## Calculated band gap and volume per atom of crystals of space group Pm that contain sulfur

Calculations with PBEsol in VASP 6.6.1 provided the band gap and volume per atom of the 8 crystals of space group Pm that contain sulfur listed here. Only the chemical formula is needed for the mean atomic mass, so it is not a result of the calculations.

```json
[
  {"crystal": "NaAgH2S2", "band gap (eV)": 1.58, "mean atomic mass (u)": 32.83, "volume per atom (Å³)": 17.16},
  {"crystal": "CdGeS2", "band gap (eV)": 0.00, "mean atomic mass (u)": 62.29, "volume per atom (Å³)": 19.74},
  {"crystal": "K2S2ClO4F", "band gap (eV)": 1.79, "mean atomic mass (u)": 26.08, "volume per atom (Å³)": 20.20},
  {"crystal": "Ge3SnSe2S2", "band gap (eV)": 0.00, "mean atomic mass (u)": 69.83, "volume per atom (Å³)": 22.19},
  {"crystal": "In4CuAg3S8", "band gap (eV)": 0.00, "mean atomic mass (u)": 68.93, "volume per atom (Å³)": 23.09},
  {"crystal": "PtSn3Te2Se3S3", "band gap (eV)": 0.00, "mean atomic mass (u)": 94.96, "volume per atom (Å³)": 25.16},
  {"crystal": "Hg4SeS3", "band gap (eV)": 0.00, "mean atomic mass (u)": 122.19, "volume per atom (Å³)": 26.38},
  {"crystal": "Pb4SeS3", "band gap (eV)": 0.17, "mean atomic mass (u)": 125.49, "volume per atom (Å³)": 26.47}
]
```

In general, the volume per atom is larger where the mean atomic mass is higher. NaAgH2S2 does not follow this tendency: its mean atomic mass is higher than that of K2S2ClO4F (32.83 u compared with 26.08 u), yet its volume per atom is smaller (17.16 Å³ compared with 20.20 Å³).

In this set, NaAgH2S2 has the smallest volume per atom, 17.16 Å³, and Pb4SeS3 the largest, 26.47 Å³. Of the crystals in the table, 4 contain selenium. Their mean volume per atom is 25.05 Å³, while the others average 20.05 Å³.